### Lattice parameter a and maximum atomic spin moment in crystals of the Cu3Au type that contain platinum

Here we compare lattice parameter a and maximum atomic spin moment for 6 crystals of the Cu3Au type that contain platinum. The values come from calculations with r2SCAN, run in VASP.

```
crystal  a (Å)  max. spin moment of an atom (μB)
Co3Pt    3.655                             2.065
GdPt3    4.120                             6.793
FePt3    3.891                             3.525
MnPt3    3.911                             4.043
VPt3     3.901                             1.685
Fe3Pt    3.743                             3.051
```

Compare the two ends. GdPt3 shows the largest maximum atomic spin moment, 6.793 μB. VPt3 shows the smallest maximum atomic spin moment, 1.685 μB. There is a tendency here. Crystals with a larger lattice parameter a mostly show a larger maximum atomic spin moment too. VPt3 goes against this. Its lattice parameter a is larger than that of Fe3Pt, 3.901 Å against 3.743 Å. Yet its maximum atomic spin moment is smaller: 1.685 μB against 3.051 μB. A similar lattice parameter a does not mean a similar maximum atomic spin moment. MnPt3 and VPt3 show this: 3.911 Å and 3.901 Å, but 4.043 μB and 1.685 μB.